## Table: band gaps of crystals that contain selenium

For 11 crystals that contain selenium, the table lists band gaps. These are calculated values, obtained with PBEsol in GPAW. These calculations start from structures relaxed earlier with PBE. Unlike the other values, the mean atomic mass does not depend on the calculations, only on the formula.

```
crystal,structure,band gap (eV),mean atomic mass (u)
Mg2SeS,P-4m2,2.6,39.9
SnSeS,I2_12_12_1,1.5,76.6
Mg3TeSeS,P3m1,1.2,51.9
ZnCdSe2,P-4m2,0.6,83.9
ZnCdSe2,P3m1,0.5,83.9
GaCuSeS,I2_12_12_1,0.2,61.1
GeSn2Te2Se,P2_1/m,0.2,107.4
Sn5SeS4,Immm,0.0,80.1
CdPbSeS,Pmm2,0.0,107.7
WSe3,P6/mmm,0.0,105.2
HfSiSe4,Cmmm,0.0,87.1
```

In most cases a higher mean atomic mass goes with a smaller band gap, although there are exceptions. GeSn2Te2Se has a higher mean atomic mass than Sn5SeS4 (107.4 u against 80.1 u), but its band gap, 0.2 eV, is larger than that of Sn5SeS4, 0.0 eV.